## Crystals of space group P3m1 that contain nitrogen compared by minimum optical phonon frequency and maximum zone-centre phonon frequency without LO shift

The table lists minimum optical phonon frequency and maximum zone-centre phonon frequency without LO shift for 8 crystals of space group P3m1 that contain nitrogen. All values were calculated with PET-OMat-S in UPET.

| crystal | min. optical phonon at Γ (cm⁻¹) | max. phonon at Γ, no LO shift (cm⁻¹) |
|---|---|---|
| YGa2N3 | 76.54 | 669.76 |
| ScAlIn4N6 | 48.82 | 714.91 |
| Al3SbAsN | 47.46 | 649.13 |
| NbCrW2N4 | 43.14 | 645.24 |
| Al4Ga2As5N | 32.04 | 692.85 |
| CrW3N4 | 29.30 | 707.57 |
| TaMo7N8 | -62.91 | 600.97 |
| Y2GaBN4 | -361.16 | 1225.08 |

No crystal here exceeds YGa2N3 in minimum optical phonon frequency, at 76.54 cm⁻¹. None falls below Y2GaBN4, at -361.16 cm⁻¹. In this set, the maximum zone-centre phonon frequency without LO shift does not follow the minimum optical phonon frequency in any clear way. Negative entries in the table mark imaginary phonon frequencies. Such a frequency shows that the structure is not stable in this form.